Maximum shift of a host atom and defect formation energy computed for a set of hydrogen interstitials

The table lists the maximum shift of a host atom and defect formation energy of 11 hydrogen interstitials, calculated with PBE+D3(BJ) in VASP 6.6.1.

```
crystal       crystal structure                                                                       defect  max. shift of a host atom (Å)  defect formation energy (eV)
Al2TeC                      R3m                                             H interstitial, cell of 29 atoms                          0.820                         −0.09
HfTe2                 CdI2 type                                             H interstitial, cell of 28 atoms                          0.295                          0.39
BiSbTe2Se                   R3m                                             H interstitial, cell of 31 atoms                          0.282                          1.16
ZrTe2                 CdI2 type  H interstitial, −0.75% biaxial strain in the (0001) plane, cell of 28 atoms                          0.268                          0.36
AlBPN                     P-6m2                                             H interstitial, cell of 37 atoms                          0.230                         −0.54
Bi2Sb2Te3Se3                R3m                                             H interstitial, cell of 31 atoms                          0.225                          1.20
BiSe                      P-3m1                                             H interstitial, cell of 37 atoms                          0.213                          1.02
Sb2Te3                     R-3m                                             H interstitial, cell of 36 atoms                          0.209                          1.06
ZrHf3S8                   P-3m1                                             H interstitial, cell of 37 atoms                          0.119                          0.76
Ta2W2Te3Se5                P3m1                                             H interstitial, cell of 37 atoms                          0.052                         −0.99
VWS4                      P-6m2                                             H interstitial, cell of 25 atoms                          0.049                         −0.05
```

In these results, defect formation energy and maximum shift of a host atom did not appear to be related in any clear way. The largest maximum shift of a host atom was found for the H interstitial in Al2TeC, at 0.820 Å. The smallest maximum shift of a host atom belonged to the H interstitial in VWS4, at 0.049 Å.

The pure elements served as the reservoir for exchanged atoms, and the defects were neutral.